Calculated values: band gaps of crystals that contain zinc

For 8 crystals that contain zinc, the table gives the band gaps as calculated with HSE06 in VASP. Before the calculations, each structure was relaxed with PBEsol. The mean atomic mass is not computed but derived from the chemical formula.

```json
[
  {"crystal": "ZnCrTe2", "structure": "R-3m", "mean atomic mass (u)": 93.1, "band gap (eV)": 0.00},
  {"crystal": "Zn3Hg3Se5S", "structure": "P3m1", "mean atomic mass (u)": 102.1, "band gap (eV)": 0.50},
  {"crystal": "SrZnSbF", "structure": "P4/nmm", "mean atomic mass (u)": 73.4, "band gap (eV)": 0.64},
  {"crystal": "MgZn2CdO4", "structure": "Ima2", "mean atomic mass (u)": 41.4, "band gap (eV)": 2.51},
  {"crystal": "Zn2BeTe3", "structure": "Imm2", "mean atomic mass (u)": 87.1, "band gap (eV)": 2.75},
  {"crystal": "ZnCdSiO4", "structure": "I2_12_12_1", "mean atomic mass (u)": 38.6, "band gap (eV)": 3.94},
  {"crystal": "MgSc4ZnO8", "structure": "F-43m", "mean atomic mass (u)": 28.4, "band gap (eV)": 5.44},
  {"crystal": "MgHf2ZnO6", "structure": "R3", "mean atomic mass (u)": 54.3, "band gap (eV)": 6.30}
]
```

The band gap is largest for MgHf2ZnO6 (6.30 eV) and smallest for ZnCrTe2 (0.00 eV). As a tendency, a lower mean atomic mass is found together with a larger band gap. One exception is MgHf2ZnO6, whose band gap (6.30 eV) is larger than that of ZnCdSiO4 (3.94 eV) while its mean atomic mass (54.3 u) is higher than that of ZnCdSiO4 (38.6 u). Averaged over the 4 crystals that contain oxygen, the band gap is 4.55 eV. The remaining crystals average 0.97 eV.